Calculated elastic constant C13 and bulk modulus of crystals that contain strontium

The elastic constant C13 and bulk modulus listed here for 13 crystals that contain strontium are calculated values (SevenNet-l3i5, SevenNet).

| crystal | C13 (GPa) | bulk modulus (GPa) |
|---|---|---|
| SrSbP (P4/nmm) | 15.8 | 47.6 |
| Sr2Cd5Cu5 (P-6m2) | 48.7 | 54.0 |
| Sr2NiCuAs2 (P-6m2) | 35.7 | 58.9 |
| SrCaMo2O8 (I-4) | 44.1 | 65.9 |
| SrPbF4 (R-3m) | 48.9 | 66.2 |
| SrCa2F6 (P-3m1) | 56.8 | 76.0 |
| SrMnWO6 (P312) | 51.5 | 91.2 |
| Sr2Fe2O5 (P4/mmm) | 69.3 | 113.8 |
| Sr2LaTaO6 (R-3) | 68.1 | 115.5 |
| Sr2HfPbO6 (P4/mmm) | 63.9 | 131.9 |
| Ba2SrZr3O9 (P-3m1) | 100.0 | 150.3 |
| Sr2HfSnO6 (P4/m) | 95.0 | 151.5 |
| Sr3HfNb2O9 (P-3m1) | 135.1 | 168.1 |

No crystal in the table exceeds Sr3HfNb2O9 in bulk modulus (168.1 GPa), and none falls below SrSbP (47.6 GPa). Crystals with a higher bulk modulus tend to have a higher elastic constant C13. Not every pair fits. Although the bulk modulus of Sr2HfPbO6 is higher than that of Sr2Fe2O5 (131.9 GPa, 113.8 GPa), its elastic constant C13, 63.9 GPa, is lower than the 69.3 GPa of Sr2Fe2O5. The 3 crystals that contain hafnium have a mean bulk modulus of 150.5 GPa, the others one of 83.9 GPa.